Quasiparticle mass enhancement and maximum lasting d-shell moment: results for crystals that contain titanium

This table covers 11 crystals that contain titanium. Listed are quasiparticle mass enhancement and maximum lasting d-shell moment, calculated at the PBEsol+DMFT level with w2dynamics. Crystal structures were relaxed beforehand with r2SCAN. DMFT describes the paramagnet at 600 K.

<table>
<tr><th>crystal</th><th>mass enhancement</th><th>max. lasting moment of a d shell (μB)</th></tr>
<tr><td>Ti2WSi6 (C222)</td><td>1.07</td><td>0.1</td></tr>
<tr><td>TiAl3 (I4/mmm)</td><td>1.14</td><td>0.2</td></tr>
<tr><td>Ti2Ta2CN (P3m1)</td><td>1.14</td><td>0.2</td></tr>
<tr><td>TiB (I4_1/amd)</td><td>1.15</td><td>0.1</td></tr>
<tr><td>TiVB2 (Amm2)</td><td>1.18</td><td>0.2</td></tr>
<tr><td>Ti3AlN4 (Pm-3m)</td><td>1.22</td><td>0.1</td></tr>
<tr><td>TiAlN2 (P4/mmm)</td><td>1.25</td><td>0.1</td></tr>
<tr><td>Ti3VS8 (Immm)</td><td>1.53</td><td>0.8</td></tr>
<tr><td>TiCo3 (Cu3Au type)</td><td>1.67</td><td>0.4</td></tr>
<tr><td>TiIrO3 (R3c)</td><td>2.11</td><td>0.7</td></tr>
<tr><td>Ba2TiRuO6 (P4/mmm)</td><td>2.12</td><td>1.0</td></tr>
</table>

Of all entries, Ba2TiRuO6 shows the largest quasiparticle mass enhancement and Ti2WSi6 the smallest: 2.12 against 1.07. Quasiparticle mass enhancement and maximum lasting d-shell moment tend to rise together: where quasiparticle mass enhancement is larger, maximum lasting d-shell moment is usually larger. The tendency does not hold for Ti3AlN4 and TiAl3. With quasiparticle mass enhancement values of 1.22 and 1.14, the maximum lasting d-shell moment of Ti3AlN4 is smaller: 0.1 μB against 0.2 μB.